The table holds calculated distance to the site's neighbours, change in volume per atom and maximum gap near the Fermi level of 18 point defects in crystals that contain oxygen. Method: PBEsol. Program: unnamed code.

```
crystal,crystal structure,defect,mean distance to neighbours (Å),change in volume (%),max. gap near the Fermi level (eV)
LaLuY2O6,Pm,"Al-doped, cell of 30 atoms",2.367,-0.271,3.940
TiSiO4,P2,"F-doped, cell of 36 atoms",1.928,0.983,3.787
Mg2SiO4,P-3m1,25% In,2.031,4.050,3.622
LaAlO3,Imma,"Zn-doped, cell of 40 atoms",2.001,1.612,3.601
AlGaO3,R32,"Ce-doped, cell of 40 atoms",2.316,4.512,3.392
Ba4Zr3O10,I4/mmm,"Cs-doped, cell of 34 atoms",2.966,1.220,3.143
Li5TaO5,C2/m,"W-doped, cell of 66 atoms",1.968,-0.299,3.112
MgH2SeO5,C2/c,"Ga-doped, cell of 36 atoms",2.035,0.188,2.972
TaNbO5,P2/m,"H-doped, cell of 28 atoms",1.921,5.040,2.702
TiO2,I4_1/amd,"H-doped, cell of 30 atoms",2.039,-0.072,2.263
In2Ge2O7,C2/m,10% Si,1.642,-1.309,2.097
GeO2,P4_2/mnm,"P-doped, cell of 48 atoms",1.756,0.224,1.347
HfNb3O6,R-3,"Zr-doped, cell of 40 atoms",2.100,0.130,0.973
SnO2,P4_2/mnm,"N-doped, cell of 48 atoms",2.107,0.500,0.888
WO3,P6/mmm,11.1% Ti,1.926,0.375,0.671
Ta2O5,Cmmm,"C-doped, cell of 28 atoms",2.083,0.197,0.606
ZnAg2SiO4,Pc,"Ga-doped, cell of 32 atoms",1.849,0.850,0.439
Ba5Ta4O15,P-3m1,"As-doped, cell of 24 atoms",2.512,7.106,0.374
```

As-doped Ba5Ta4O15 has the largest change in volume per atom in the table, 7.106 %. The smallest change in volume per atom belongs to In2Ge2O7 with 10% Si, with -1.309 %. The distance to the site's neighbours and the change in volume per atom show no clear relation in this table. 4 crystals contain tantalum. Their mean change in volume per atom is 3.011 %. For the others it is 0.928 %.